**Calculated gap between filled and empty levels and maximum atomic spin moment of point defects in crystals that contain oxygen**

Here 18 point defects in crystals that contain oxygen are compared by their gap between filled and empty levels and maximum atomic spin moment, each value calculated with PBE as implemented in VASP.

\begin{tabular}{lrrrr}
\hline
crystal & crystal structure & defect & gap between filled and empty levels (eV) & max. spin moment of an atom (μB) \\
\hline
AlCo2O4 & Imma & Co-on-Al antisite, cell of 28 atoms & 0.492 & 2.424 \\
Li2TiCoO4 & C2/m & 25\% Ni & 0.215 & 2.339 \\
Ba2TiSnO6 & Fm-3m & Ti-on-Ba antisite, cell of 30 atoms & 0.000 & 1.052 \\
Sc2Si2O7 & C2/m & Ti-doped, cell of 55 atoms & 0.478 & 0.847 \\
BiVO4 & Pbcn & O vacancy (2-fold site), cell of 47 atoms & 0.000 & 0.837 \\
Y2SiGeO7 & Cm & N-doped, cell of 33 atoms & 1.204 & 0.549 \\
SiGeO4 & Cmmm & N-doped, cell of 24 atoms & 0.579 & 0.536 \\
Y2O3 & P-3m1 & 16.7\% N & 0.000 & 0.516 \\
AlGa3O6 & Cm & Al vacancy, cell of 39 atoms & 0.054 & 0.471 \\
YAl3O6 & C2/m & Al vacancy (6-fold site), cell of 29 atoms & 0.000 & 0.349 \\
AlGaIn2O6 & R3 & Al vacancy, cell of 39 atoms & 0.000 & 0.343 \\
V2ZnO6 & C2 & Hf-doped, cell of 36 atoms & 0.048 & 0.311 \\
ZnO & zinc blende & Au-doped, cell of 32 atoms & 0.000 & 0.291 \\
KIO4 & I4\_1/a & Se-doped, cell of 24 atoms & 0.139 & 0.202 \\
AlIn3O6 & R3 & Pb-doped, cell of 40 atoms & 0.000 & 0.200 \\
Sr3P2O8 & R-3m & Sr vacancy (6-fold site), cell of 51 atoms & 0.025 & 0.112 \\
ZnRh2O4 & spinel & Rh vacancy, cell of 55 atoms & 0.017 & 0.103 \\
Al2O3 & R3m & Al interstitial, cell of 36 atoms & 0.684 & 0.041 \\
\hline
\end{tabular}

For this set, knowing gap between filled and empty levels tells us little about maximum atomic spin moment. At the top of the range stands the Co-on-Al antisite in AlCo2O4, with a maximum atomic spin moment of 2.424 μB. At the bottom stands the Al interstitial in Al2O3, with 0.041 μB.